Using PBE+U in VASP, we calculated the volume per atom, band gap on the k-point mesh and formation energy of 9 crystals that contain nickel, and the results are collected in the table below. A gap below 0.1 eV counts as zero.

```
crystal                volume per atom (Å³)  gap on the k-point mesh (eV)  formation energy (eV/atom)
LiNi2F6 (P4_2nm)                       10.9                          1.79                       -2.36
LiNiCuF4 (Imma)                        11.7                          0.25                       -2.18
CaMnNiO4 (Pmmn)                        11.9                          0.46                       -2.12
CaInNiO4 (P2_12_12_1)                  13.6                          1.47                       -1.84
NiRhPb3O6 (R-3c)                       14.5                          0.00                       -1.26
KNa5NiO4 (Cc)                          14.5                          1.21                       -1.34
Ca3EuNi4Ge3 (Cmcm)                     20.0                          0.00                       -0.50
GdHo2NiOs (C2/m)                       23.4                          0.00                       -0.26
Gd3NiIr (C2/m)                         23.9                          0.00                       -0.52
```

On the whole, crystals with a higher formation energy have a smaller band gap on the k-point mesh, though the rule is not strict. The comparison of CaInNiO4 with LiNiCuF4 goes against the trend. With -1.84 eV/atom to -2.18 eV/atom, CaInNiO4 has the higher formation energy, but with 1.47 eV to 0.25 eV, its band gap on the k-point mesh is the larger of the two.